# Change in volume per atom and distance to the site's neighbours computed for point defects in crystals that contain germanium

Calculations with PBE in Quantum ESPRESSO gave the change in volume per atom and distance to the site's neighbours of the 11 point defects in crystals that contain germanium listed here.

| crystal | crystal structure | defect | change in volume (%) | mean distance to neighbours (Å) |
|---|---|---|---|---|
| SrGe2 | CdI2 type | La-doped, cell of 27 atoms | −1.0 | 3.16 |
| MoSiGe | I4mm | 20% W | 0.1 | 2.68 |
| GePb | zinc blende | 6.25% Bi | 0.6 | 2.83 |
| Si6Ge5Sn | P3m1 | 16.7% Ga | 1.4 | 2.47 |
| Si5Ge3 | P-43m | 20% In | 8.9 | 2.56 |
| SiGe2 | P3m1 | 25% As, +4.5% biaxial strain in the (0001) plane | −1.8 | 2.49 |
| LaAl2Ge2 | P-3m1 | In-doped, cell of 30 atoms | 1.5 | 2.70 |
| Li6MoGeO8 | P2 | 6.25% F | 0.5 | 2.14 |
| LaAuGe | P6_3mc | 12.5% Al | 0.2 | 2.59 |
| SiGe2Sn | R3m | 25% Bi | 2.4 | 2.77 |
| Si3Ge3N8 | C2 | B-doped, cell of 28 atoms | −2.4 | 1.62 |

Between the distance to the site's neighbours and the change in volume per atom, the table revealed no consistent tendency. La-doped SrGe2 showed the largest distance to the site's neighbours in the table (3.16 Å), while the smallest distance to the site's neighbours, 1.62 Å, was found for B-doped Si3Ge3N8.